Silver-doped crystals: substitution energy and distance to the site's neighbours

Calculated substitution energy and distance to the site's neighbours are tabulated for 11 silver-doped crystals. Calculations were done with MACE-MPA-0 in MACE 0.3.16.

```
crystal,crystal structure,defect,substitution energy (eV),mean distance to neighbours (Å)
CdGeAs2,I-42d,"Ag-doped, cell of 40 atoms",0.572,2.590
CrSiTe3,–,"Ag-doped, sheet, cell of 30 atoms",0.736,2.974
AlPt3,P4/mbm,"Ag-doped, cell of 32 atoms",0.760,2.864
PdIr2,I4/mmm,"Ag-doped, −0.8% biaxial strain in the (001) plane, cell of 27 atoms",1.022,2.751
Zn2Cd2HgS5,R3m,"Ag-doped, cell of 40 atoms",1.525,2.565
Fe,bcc,"Ag-doped, cell of 32 atoms",1.708,2.575
ZnS,zinc blende,"Ag-doped, cell of 54 atoms",1.966,2.492
MgZn5O6,P3m1,"Ag-doped, cell of 36 atoms",3.238,2.274
CaZnO2,P3m1,"Ag-doped, cell of 48 atoms",5.535,2.366
Si3SnO8,Pmmm,"Ag-doped, cell of 36 atoms",9.889,2.049
Si3GeO8,Cmmm,"Ag-doped, cell of 24 atoms",10.242,2.021
```

Of all entries, Ag-doped CrSiTe3 has the largest distance to the site's neighbours (2.974 Å) and Ag-doped Si3GeO8 the smallest (2.021 Å). A tendency is seen: as the substitution energy rises, the distance to the site's neighbours mostly falls. Against this trend, the distance to the site's neighbours of Ag-doped AlPt3 (2.864 Å) is larger than that of Ag-doped CdGeAs2 (2.590 Å), even though the substitution energy of Ag-doped AlPt3 (0.760 eV) is higher than that of Ag-doped CdGeAs2 (0.572 eV). The 4 crystals that contain oxygen have a mean distance to the site's neighbours of 2.178 Å, the others a mean of 2.687 Å.